Table of maximum atomic spin moment and elastic constant C13 for crystals of two elements

This page lists the maximum atomic spin moment and elastic constant C13 of 9 crystals of two elements. I calculated all values with PBE in VASP 6.6.1.

\begin{tabular}{lrrr}
\hline
crystal & structure & max. spin moment of an atom (μB) & C13 (GPa) \\
\hline
NiMo & P4/mmm & 0.177 & 193 \\
NiCu & P4/mmm & 0.607 & 144 \\
CoCu & P4/nmm & 1.585 & 138 \\
MnB2 & P6/mmm & 1.820 & 119 \\
Co2Rh & CdI2 type & 1.817 & 115 \\
MnO & R-3m & 4.322 & 103 \\
MnS & R-3m & 4.145 & 52 \\
MnSe & wurtzite & 4.391 & 39 \\
CoCl2 & I-42d & 2.464 & 8 \\
\hline
\end{tabular}

Crystals with a higher elastic constant C13 mostly have a smaller maximum atomic spin moment, though not in every case. MnO does not fit the trend. Compared with CoCl2, its elastic constant C13 is higher (103 GPa against 8 GPa), while its maximum atomic spin moment is larger (4.322 μB against 2.464 μB). The highest elastic constant C13 in the table belongs to NiMo (193 GPa), the lowest to CoCl2 (8 GPa).